This table summarises the density of states near the Fermi level and Fermi velocity of 6 crystals of space group R3m. Each value comes from an r2SCAN+SOC calculation run in the unnamed plane-wave code. These calculations start from structures that had already been relaxed with PBEsol.

| crystal | DOS within 0.2 eV of the Fermi level (states/eV per atom) | mean Fermi velocity (×10⁵ m/s) |
|---|---|---|
| TaPC2 | 0.6 | 2.708 |
| AlBiSbAs | 0.5 | 9.541 |
| SrZnGaPt | 0.4 | 6.467 |
| HfTiCN | 0.3 | 6.953 |
| HgGeSb2 | 0.3 | 4.523 |
| ZnSiSb2 | 0.2 | 4.767 |

There is no obvious connection between the Fermi velocity and the density of states near the Fermi level of these crystals. In terms of Fermi velocity, the extremes are AlBiSbAs (9.541 ×10⁵ m/s) and TaPC2 (2.708 ×10⁵ m/s).